## Young's modulus and mean nearest-neighbour distance of crystals that contain titanium

Listed here are 9 crystals that contain titanium with their Young's modulus and mean nearest-neighbour distance, as calculated with SevenNet-l3i5 in SevenNet. The mean atomic mass in the table is not a result of the calculations. It follows directly from the formula.

```
crystal,Young's modulus (GPa),mean nearest-neighbour distance (Å),mean atomic mass (u)
Ti3CN2 (C2/m),389,2.131,30.60
Ti2MoN3 (Immm),206,2.124,38.95
Ti3V3Al2C4 (P-3m1),187,2.183,33.20
TiW6 (C2/m),178,2.707,164.42
TiWSi2Ge2 (F222),178,2.582,72.19
TiCo4Mo5Si6 (Amm2),169,2.344,58.24
TiPd3 (Cu3Au type),158,2.778,91.78
TiCo3Ru3Mo (Pm),152,2.549,77.98
TiMo (Cmmm),83,2.733,71.91
```

Of the crystals listed, Ti3CN2 has the highest Young's modulus, 389 GPa, and TiMo the lowest, 83 GPa. A higher Young's modulus mostly goes with a smaller mean nearest-neighbour distance in this table. TiW6 has a higher Young's modulus than TiCo3Ru3Mo (178 GPa against 152 GPa), yet its mean nearest-neighbour distance is larger: 2.707 Å against 2.549 Å.